## Change in volume per atom, maximum gap near the Fermi level and distance to the site's neighbours of tellurium-doped crystals

The table lists the change in volume per atom, maximum gap near the Fermi level and distance to the site's neighbours of 7 tellurium-doped crystals, calculated with GFN1-xTB in tblite.

| crystal | crystal structure | defect | change in volume (%) | max. gap near the Fermi level (eV) | mean distance to neighbours (Å) |
|---|---|---|---|---|---|
| CuI | wurtzite | Te-doped, cell of 36 atoms | -0.79 | 2.6 | 2.544 |
| AgI | I4/mmm | Te-doped, −0.8% biaxial strain in the (001) plane, cell of 32 atoms | 0.30 | 1.1 | 2.829 |
| W3MoSe8 | Pmm2 | Te-doped, cell of 24 atoms | 0.11 | 1.0 | 2.714 |
| B2AsN | P-4m2 | Te-doped, cell of 32 atoms | 4.18 | 1.4 | 2.171 |
| WSeS | P-6m2 | Te-doped, cell of 24 atoms | 1.37 | 1.2 | 2.714 |
| BP | wurtzite | Te-doped, cell of 36 atoms | 2.65 | 2.5 | 2.213 |
| WS2 | P6_3/mmc | Te-doped, cell of 24 atoms | 1.27 | 1.6 | 2.711 |

The largest maximum gap near the Fermi level belongs to Te-doped CuI, the smallest to Te-doped W3MoSe8. The distance to the site's neighbours tends to be smaller where the maximum gap near the Fermi level is larger. Compare Te-doped CuI and Te-doped B2AsN: the maximum gap near the Fermi level is 2.6 eV against 1.4 eV, the distance to the site's neighbours 2.544 Å against 2.171 Å, so Te-doped CuI combines a larger maximum gap near the Fermi level with a distance to the site's neighbours that is larger.